Distance to the site's neighbours and change in volume per atom calculated for point defects in crystals that contain tin

For 17 point defects in crystals that contain tin, the distance to the site's neighbours and change in volume per atom were calculated with PBEsol using SIESTA 5.4.2, and the results are collected in the table.

<table>
<tr><th>crystal</th><th>crystal structure</th><th>defect</th><th>mean distance to neighbours (Å)</th><th>change in volume (%)</th></tr>
<tr><td>SnO2</td><td>P4_2/mnm</td><td>Y-doped, cell of 24 atoms</td><td>2.2088</td><td>3.1</td></tr>
<tr><td>MgSnAs2</td><td>R3m</td><td>25% In</td><td>2.6548</td><td>2.0</td></tr>
<tr><td>Ge5Sn7</td><td>Pmm2</td><td>20% As</td><td>2.6307</td><td>1.2</td></tr>
<tr><td>Ga5GeSn2</td><td>P3m1</td><td>20% As</td><td>2.8526</td><td>0.9</td></tr>
<tr><td>GeSn3O8</td><td>Pmmm</td><td>N-doped, cell of 24 atoms</td><td>2.0809</td><td>0.9</td></tr>
<tr><td>CuAuSn2</td><td>P3m1</td><td>5.56% Bi</td><td>2.8683</td><td>0.8</td></tr>
<tr><td>Sn2TeS3</td><td>Ima2</td><td>8.33% Cl</td><td>2.8090</td><td>0.7</td></tr>
<tr><td>Si7Sn</td><td>R3m</td><td>3.57% Al</td><td>2.4732</td><td>0.6</td></tr>
<tr><td>In2AuSn2</td><td>Aea2</td><td>25% Zn</td><td>2.8506</td><td>-0.2</td></tr>
<tr><td>Au5Sn</td><td>R32</td><td>5% Pd</td><td>2.9085</td><td>-0.5</td></tr>
<tr><td>CuAu5Sn6</td><td>R-3</td><td>10% Zn</td><td>2.7923</td><td>-0.6</td></tr>
<tr><td>CuAu2Sn3</td><td>Cmc2_1</td><td>8.33% As</td><td>2.7575</td><td>-1.0</td></tr>
<tr><td>WSnO5</td><td>Pmc2_1</td><td>Al-doped, cell of 28 atoms</td><td>1.9344</td><td>-1.2</td></tr>
<tr><td>Si2Ge3Sn7</td><td>P3m1</td><td>4.76% Ga</td><td>2.6039</td><td>-1.5</td></tr>
<tr><td>Si3Sn</td><td>Cm</td><td>16.7% Al</td><td>2.4964</td><td>-1.8</td></tr>
<tr><td>Sn</td><td>I4_1/amd</td><td>6.25% Al</td><td>2.9492</td><td>-1.9</td></tr>
<tr><td>ZrSnO4</td><td>Cmmm</td><td>Al-doped, cell of 24 atoms</td><td>1.9714</td><td>-3.0</td></tr>
</table>

The values did not reveal any clear link between the change in volume per atom and the distance to the site's neighbours. The largest change in volume per atom in the table was found for Y-doped SnO2 (3.1 %), the smallest change in volume per atom for Al-doped ZrSnO4 (-3.0 %).